The density and elastic constant C13 given below for 6 crystals that contain silver come from calculations with PET-OMat-S in UPET.

```
crystal     structure  density (g/cm³)  C13 (GPa)
Li2Ag          P6/mmm             4.14       18.1
CrAg6SiO8          R3             5.79       48.1
In3NiAg          P3m1             8.23       45.4
CuAgSn         I4/mmm             8.68       66.4
Ni2Ag3          P-3m1             8.95       55.0
MnBe3AgAu3         R3            11.55       87.3
```

At one end of the range sits MnBe3AgAu3, whose density is 11.55 g/cm³, and at the other end sits Li2Ag, with 4.14 g/cm³. As a rule, though not in every case, the crystals with a higher density are also those with a higher elastic constant C13. A counterexample is In3NiAg, whose density (8.23 g/cm³) is higher than that of CrAg6SiO8 (5.79 g/cm³) but whose elastic constant C13 (45.4 GPa) is lower than the value for CrAg6SiO8 (48.1 GPa).